Point defects in crystals that contain tin, calculated outward shift of the neighbours, maximum shift of a host atom and density of states near the Fermi level

In the table below, 8 point defects in crystals that contain tin are listed together with their outward shift of the neighbours, maximum shift of a host atom and density of states near the Fermi level, which were calculated with PBE using the unnamed plane-wave code.

```
crystal      crystal structure                                                       defect  mean outward shift of neighbours (Å)  max. shift of a host atom (Å)  DOS within 0.4 eV of the Fermi level (states/eV per atom)
Ni7Sn4                   P-6m2                   Ni vacancy (site 2 of 4), cell of 32 atoms                                 0.000                            0.2                                                        0.6
Cu5AuSn2                  Amm2                                 Au vacancy, cell of 31 atoms                                -0.089                            0.3                                                        0.3
Ni3Cu2AgSn2               Cmmm                   Sn vacancy (site 1 of 2), cell of 31 atoms                                -0.096                            0.4                                                        0.6
MgTiSnTe4                    –                          Ti vacancy, sheet, cell of 27 atoms                                 0.007                            0.5                                                        0.4
Sn6As3I2Cl                C2/m             I-on-As antisite (site 2 of 2), cell of 36 atoms                                 0.392                            0.5                                                        0.2
ZrSnTe4                      –  Te vacancy (next to 1 Sn and 2 Zr), sheet, cell of 35 atoms                                 0.620                            0.7                                                        0.3
Si2GeSnC2                 P3m1                   Ge vacancy (site 2 of 2), cell of 47 atoms                                -0.557                            1.9                                                        0.1
Si3Ge3Sn2C2                 P1                   Si vacancy (site 3 of 3), cell of 29 atoms                                 0.211                            1.9                                                        0.1
```

For most entries, a higher density of states near the Fermi level is accompanied by a smaller maximum shift of a host atom. An exception is found in the Ti vacancy in MgTiSnTe4 and the Au vacancy in Cu5AuSn2: the Ti vacancy in MgTiSnTe4 has the higher density of states near the Fermi level of the two (0.4 states/eV per atom against 0.3 states/eV per atom), yet its maximum shift of a host atom is larger than that of the Au vacancy in Cu5AuSn2 (0.5 Å against 0.3 Å).